# Calculated values of formation energy and mean nearest-neighbour distance for crystals of space group I-4m2

For 21 crystals of space group I-4m2, the table gives the formation energy and mean nearest-neighbour distance as we calculate them with PET-OMat-S, using UPET. The formula alone gives the mean atomic mass, so this column is not a calculated result.

\begin{tabular}{lrrr}
\hline
crystal & formation energy (eV/atom) & mean nearest-neighbour distance (Å) & mean atomic mass (u) \\
\hline
YSc2AlN4 & -1.54 & 2.191 & 33 \\
KLiZnS2 & -1.14 & 2.613 & 35 \\
Al3PN2 & -0.94 & 2.012 & 23 \\
YScAl2Ga4N8 & -0.90 & 1.968 & 36 \\
ZrPtRuSi2 & -0.86 & 2.496 & 89 \\
YScIn2N4 & -0.77 & 2.286 & 52 \\
Mg2HgTe2Se & -0.74 & 2.733 & 97 \\
Zn4BeSe5 & -0.71 & 2.422 & 67 \\
Cd3Se2S & -0.63 & 2.635 & 88 \\
NiPtSi & -0.60 & 2.397 & 94 \\
AlGa2P3 & -0.49 & 2.383 & 43 \\
NbAl2Ir & -0.48 & 2.749 & 85 \\
Al2InAsN2 & -0.40 & 2.088 & 45 \\
SrZnCuGe2 & -0.38 & 2.702 & 72 \\
Ga5In2N7 & -0.32 & 2.008 & 48 \\
GaIn2P3 & -0.27 & 2.493 & 65 \\
MnNiSb & -0.21 & 2.561 & 78 \\
GeBi2S4 & -0.21 & 2.758 & 88 \\
GeBiSbTe4 & -0.04 & 3.046 & 131 \\
TiCu2Ag & 0.05 & 2.706 & 71 \\
In2BAsP2 & 0.09 & 2.356 & 63 \\
\hline
\end{tabular}

Of all entries, GeBiSbTe4 shows the largest mean nearest-neighbour distance (3.046 Å) and YScAl2Ga4N8 the smallest mean nearest-neighbour distance (1.968 Å). The mean nearest-neighbour distance tends to rise with the mean atomic mass: where the mean atomic mass is higher, the mean nearest-neighbour distance is mostly larger too. The tendency does not hold for NiPtSi and TiCu2Ag. Although NiPtSi has the higher mean atomic mass of the two, 94 u against 71 u, its mean nearest-neighbour distance of 2.397 Å is smaller than the 2.706 Å of TiCu2Ag. The results say nothing about whether all of these crystals can be made. Some of them exist only on paper.